Films that contain zirconium: ionisation energy, electron affinity and band gap

The table lists the ionisation energy, electron affinity and band gap of 9 films that contain zirconium, as calculated with LDA in VASP. The geometries used here had been relaxed with PBE.

| crystal | crystal structure | film | ionisation energy (eV) | electron affinity (eV) | band gap (eV) |
|---|---|---|---|---|---|
| ZrSO(100) | P4/nmm | 19.9 Å | 6.10 | 5.10 | 0.998 |
| ZrHfO4(100) | Cmmm | 10.3 Å | 7.29 | 4.84 | 2.458 |
| Na4ZrCO6(100) | C2 | 4.7 Å | 4.45 | 1.92 | 2.537 |
| Zr3HfO8(001) | Immm | 10.4 Å | 7.25 | 4.71 | 2.539 |
| ZrHf3O8(010) | Cmmm | 10.4 Å | 7.32 | 4.71 | 2.606 |
| Sr2ZrTiO6(100) | I4/m | 11.4 Å | 6.40 | 3.57 | 2.832 |
| ZrGeO4(001) | I4_1/a | 10.7 Å | 7.84 | 4.31 | 3.531 |
| ZrO2(001) | P2_1/c | 10.6 Å | 7.47 | 3.67 | 3.795 |
| ZrSiO4(001) | I4_1/a | 5.3 Å | 7.69 | 3.68 | 4.016 |

Where the band gap is larger, the ionisation energy is, as a rule, higher too. Against this trend, the ionisation energy of Sr2ZrTiO6(100) (6.40 eV) is lower than that of ZrHfO4(100) (7.29 eV), even though the band gap of Sr2ZrTiO6(100) (2.832 eV) is larger than that of ZrHfO4(100) (2.458 eV). Among the crystals listed, ZrGeO4(001) has the highest ionisation energy, at 7.84 eV, and Na4ZrCO6(100) the lowest, at 4.45 eV.